**Computed values for crystals that contain gallium: density, bulk modulus, volume per atom and Young's modulus**

Calculations with PET-OMat-S in UPET give the density, bulk modulus, volume per atom and Young's modulus of the 10 crystals that contain gallium listed in the table below.

```
crystal         structure  density (g/cm³)  bulk modulus (GPa)  volume per atom (Å³)  Young's modulus (GPa)
Al2GaCd3As3Se3         Cm            4.842                  52                 26.37                  65.92
SrAl3Ga              Cmmm            3.611                  53                 21.91                  63.43
Al2GaIn3As6            Pm            4.790                  55                 26.51                  76.81
AgGaS2              P-4m2            4.553                  61                 22.04                  60.51
AlGaIn2Se4S2           P1            5.115                  63                 22.93                  50.83
Ga7As5P2              R3m            4.779                  64                 22.95                 100.07
HfMn6Ga6           P6/mmm            8.339                 109                 14.19                 160.78
GaRu2Bi              P2_1           11.687                 137                 17.08                 110.66
NbCr2Ga              Ama2            7.880                 148                 14.05                 174.11
GaPt9Sn2            P-3m1           17.551                 196                 16.26                 153.27
```

Crystals with a higher density tend to have a higher bulk modulus as well, though the rule is not without exceptions. Exceptions exist, and Al2GaCd3As3Se3 and AgGaS2 provide one. Although Al2GaCd3As3Se3 has the higher density of the two, 4.842 g/cm³ against 4.553 g/cm³, its bulk modulus of 52 GPa is lower than that of AgGaS2, 61 GPa.

The density spans a range from 3.611 g/cm³ for SrAl3Ga up to 17.551 g/cm³ for GaPt9Sn2. If we separate the 4 crystals that contain aluminium from the rest, the mean density is 4.590 g/cm³ in the first group and 9.131 g/cm³ in the second.

A word of caution is in order: the calculations do not establish that each of these crystals can be made, and some of them exist only on paper.